# Calculated maximum atomic spin moment and density of states near the Fermi level for point defects in crystals that contain aluminium

This memo covers 6 point defects in crystals that contain aluminium. For each, maximum atomic spin moment and density of states near the Fermi level were calculated with PBE, using VASP.

```
crystal    crystal structure                        defect  max. spin moment of an atom (μB)  DOS within 0.4 eV of the Fermi level (states/eV per atom)
Al2CoPt               P4/mmm                      12.5% Pd                              0.80                                                        0.4
Al2CoRh               P4/mmm  Rh vacancy, cell of 31 atoms                              0.41                                                        0.4
Li3Al2Pd3               Pmm2    Co-doped, cell of 32 atoms                              1.26                                                        0.5
Zn2Al3Ni5             P4/mmm                        20% Fe                              2.43                                                        0.6
Al7Co4Cu3               P3m1                      16.7% Cd                              1.18                                                        0.7
AlFe2Co               P4/mmm  Fe vacancy, cell of 31 atoms                              2.48                                                        0.9
```

Crystals with a higher density of states near the Fermi level mostly have a larger maximum atomic spin moment as well. Al7Co4Cu3 with 16.7% Cd and Co-doped Li3Al2Pd3 do not fit. With 0.7 states/eV per atom against 0.5 states/eV per atom, Al7Co4Cu3 with 16.7% Cd has the higher density of states near the Fermi level. Its maximum atomic spin moment, 1.18 μB, is nonetheless smaller than that of Co-doped Li3Al2Pd3, 1.26 μB.